Below are AM05 results for 12 crystals of two elements. The calculations were run in Quantum ESPRESSO and give the bulk modulus, shear modulus and longitudinal speed of sound of each crystal.

| crystal | bulk modulus (GPa) | shear modulus (GPa) | longitudinal speed of sound (km/s) |
|---|---|---|---|
| HfN (rock salt) | 291 | 169 | 6.05 |
| BP (zinc blende) | 167 | 163 | 11.33 |
| HfO2 (fluorite) | 262 | 118 | 6.18 |
| ZrO2 (fluorite) | 251 | 111 | 7.96 |
| Ir2Sb (antifluorite) | 221 | 69 | 4.47 |
| ScS (rock salt) | 109 | 58 | 7.05 |
| GaP (zinc blende) | 82 | 53 | 6.08 |
| AlP (zinc blende) | 85 | 46 | 7.91 |
| GaAs (zinc blende) | 68 | 44 | 4.89 |
| SnSe (rock salt) | 54 | 32 | 3.94 |
| SnTe (rock salt) | 45 | 30 | 3.61 |
| InAs (zinc blende) | 54 | 27 | 4.03 |

In this table, shear modulus and longitudinal speed of sound mostly rise together. A few crystals may depart from this. An example against the trend is HfN. Its shear modulus of 169 GPa exceeds the 46 GPa of AlP. Its longitudinal speed of sound of 6.05 km/s is nonetheless lower than that of AlP, which is 7.91 km/s. The series BP 11.33 km/s, AlP 7.91 km/s, GaP 6.08 km/s differs only in one element, taken from successive rows of one group. Each step down the group lowers the longitudinal speed of sound.